## Computed lattice parameter b, volume per atom and density for crystals of space group Pmn2_1

I computed the lattice parameter b, volume per atom and density of 6 crystals of space group Pmn2_1 at the RPBE level with VASP, and the table below summarizes the values. I derived the mean atomic mass from the chemical formula, not from the calculations.

| crystal | b (Å) | mean atomic mass (u) | volume per atom (Å³) | density (g/cm³) |
|---|---|---|---|---|
| Co2SiGe | 5.5144 | 54.65 | 12.7 | 7.159 |
| Pt2SiGe | 5.8491 | 122.72 | 16.4 | 12.432 |
| Al2SeS | 5.9533 | 41.25 | 26.5 | 2.586 |
| Pd2SiGe | 5.8816 | 78.39 | 16.1 | 8.066 |
| Ir2SiGe | 5.6294 | 121.29 | 15.5 | 13.021 |
| Ni2SiGe | 5.3681 | 54.53 | 13.3 | 6.820 |

- I obtain the largest volume per atom for Al2SeS, with 26.5 Å³, and the smallest for Co2SiGe, with 12.7 Å³.
- There is a general tendency for the volume per atom to be larger when the lattice parameter b is larger.
- For Co2SiGe and Ni2SiGe, the trend is reversed: Co2SiGe has the larger lattice parameter b of the two (5.5144 Å and 5.3681 Å), but the volume per atom of Co2SiGe (12.7 Å³) is smaller than that of Ni2SiGe (13.3 Å³).
- The volume per atom rises steadily as one element is replaced by the next heavier member of its group (Ni2SiGe 13.3 Å³, Pd2SiGe 16.1 Å³, Pt2SiGe 16.4 Å³).